### A table of computed shear modulus, volume per atom and bulk modulus for crystals of space group P2/m

We report the shear modulus, volume per atom and bulk modulus of 7 crystals of space group P2/m. All values were computed with PBE+D3(BJ) in the unnamed plane-wave code.

| crystal | shear modulus (GPa) | volume per atom (Å³) | bulk modulus (GPa) |
|---|---|---|---|
| Bi4Te3S3 | 21.22 | 29.6 | 35 |
| ZrHfSe4 | 26.96 | 24.3 | 37 |
| ZrPtS4 | 25.37 | 19.7 | 41 |
| ScSbTe3 | 21.86 | 30.2 | 34 |
| WSnS4 | 29.76 | 20.5 | 41 |
| Sb4Te3S3 | 22.84 | 27.5 | 37 |
| As4Te3S3 | 27.33 | 23.4 | 42 |

Among these crystals, the shear modulus is highest for WSnS4 (29.76 GPa). It is lowest for Bi4Te3S3 (21.22 GPa). We observe a positive trend between the bulk modulus and the shear modulus. Exceptions may occur. Bi4Te3S3 and ScSbTe3 form an exception. Bi4Te3S3 leads in bulk modulus, with 35 GPa against 34 GPa. Its shear modulus is lower nonetheless, with 21.22 GPa against 21.86 GPa.